# Calculated density and mean nearest-neighbour distance of crystals of space group Imma that contain nitrogen

Using UPET with PET-OMat-S, I calculated the density and mean nearest-neighbour distance of 10 crystals of space group Imma that contain nitrogen, and these are the values. I list the mean atomic mass for reference. It comes from the formula, not from the calculations.

| crystal | density (g/cm³) | mean atomic mass (u) | mean nearest-neighbour distance (Å) |
|---|---|---|---|
| CaMgHN | 2.402 | 19.8 | 2.170 |
| Sc3GaN4 | 4.836 | 32.6 | 2.176 |
| Sc2AlInN4 | 5.322 | 36.0 | 2.182 |
| Ge2SiN4 | 5.677 | 32.8 | 1.911 |
| TiCrN2 | 5.775 | 32.0 | 2.085 |
| TiMoN | 7.193 | 52.6 | 2.058 |
| Hf2SiN4 | 8.915 | 63.0 | 2.005 |
| HfNbN2 | 10.947 | 74.9 | 2.228 |
| Hf2CN | 13.132 | 95.7 | 2.289 |
| WMoN | 13.226 | 97.9 | 2.118 |

The largest mean nearest-neighbour distance I found is that of Hf2CN (2.289 Å). The smallest mean nearest-neighbour distance is that of Ge2SiN4 (1.911 Å). The mean atomic mass and the mean nearest-neighbour distance do not appear to be related in any clear way here.